Net spin moment per atom, density and degree of spin polarisation near the Fermi level across crystals that contain palladium

The table below lists the net spin moment per atom, density and degree of spin polarisation near the Fermi level of 11 crystals that contain palladium, all calculated with LDA in VASP.

| crystal | structure | net moment per atom (μB) | density (g/cm³) | degree of spin polarisation (%) |
|---|---|---|---|---|
| FePdB2 | Amm2 | 0.22 | 8.696 | 15 |
| SmGa2Pd2 | I4/mmm | 1.19 | 9.372 | 78 |
| Fe3Pd | R-3m | 2.05 | 9.510 | 40 |
| Fe4CoNiPd2 | R3m | 1.71 | 9.717 | 66 |
| Fe2Co2Pd | I4mm | 1.75 | 9.824 | 33 |
| MnFe2Ni2Pd3 | Pmmm | 1.17 | 10.419 | 1 |
| Ni3Pd | Cu3Au type | 0.57 | 10.484 | 72 |
| FePd | P4/mmm | 1.55 | 10.569 | 53 |
| Co3Pd3Sn2 | R3m | 0.45 | 10.880 | 56 |
| Mn2AuPd | Heusler | 2.01 | 11.861 | 57 |
| FeNi4PdPt2 | Pmmm | 0.73 | 13.627 | 33 |

The net spin moment per atom ranges from 0.22 μB for FePdB2 up to 2.05 μB for Fe3Pd. If you compare the net spin moment per atom column with the degree of spin polarisation near the Fermi level column, there is no clear pattern between them in this set. With a net spin moment per atom of 1.19 μB for SmGa2Pd2 and 1.17 μB for MnFe2Ni2Pd3, the two are close in that respect, yet the degree of spin polarisation near the Fermi level is quite different (78 % versus 1 %).